**The mean nearest-neighbour distance, maximum atomic spin moment, formation energy and density of crystals of space group P-3m1 that contain oxygen**

This table gives 10 crystals of space group P-3m1 that contain oxygen and their mean nearest-neighbour distance, maximum atomic spin moment, formation energy and density. All values come from PBEsol calculations run in VASP 6.6.1.

| crystal | mean nearest-neighbour distance (Å) | max. spin moment of an atom (μB) | formation energy (eV/atom) | density (g/cm³) |
|---|---|---|---|---|
| Na2NiO2 | 2.117 | 0.983 | −0.9267 | 3.3 |
| BaMoP2O8 | 1.686 | 1.632 | −2.4410 | 4.0 |
| Li4ZnFeO4 | 1.951 | 3.533 | −1.5909 | 4.1 |
| ScAl2FeO6 | 1.904 | 4.060 | −2.7173 | 4.1 |
| Mg4CdCoO6 | 2.122 | 2.555 | −2.1324 | 5.1 |
| Pr2SO2 | 2.441 | 1.848 | −3.1425 | 6.6 |
| FeNi2O3 | 2.077 | 3.494 | −0.6547 | 6.8 |
| Pr2SeO2 | 2.472 | 1.855 | −3.0583 | 7.1 |
| Pr2TeO2 | 2.507 | 1.866 | −2.8675 | 7.3 |
| Pr2O3 | 2.342 | 1.857 | −3.4350 | 7.6 |

The maximum atomic spin moment ranges from 0.983 μB for Na2NiO2 to 4.060 μB for ScAl2FeO6. These crystals show no clear trend in the maximum atomic spin moment with the mean nearest-neighbour distance.

The 3 crystals that contain iron have a mean maximum atomic spin moment of 3.696 μB. The others have a mean of 1.799 μB. Only one element changes in the series Pr2SO2 1.848 μB, Pr2SeO2 1.855 μB, Pr2TeO2 1.866 μB. Each step down the group raises the maximum atomic spin moment. The mean nearest-neighbour distance is almost equal for Na2NiO2 (2.117 Å) and Mg4CdCoO6 (2.122 Å). The maximum atomic spin moment is not: 0.983 μB against 2.555 μB.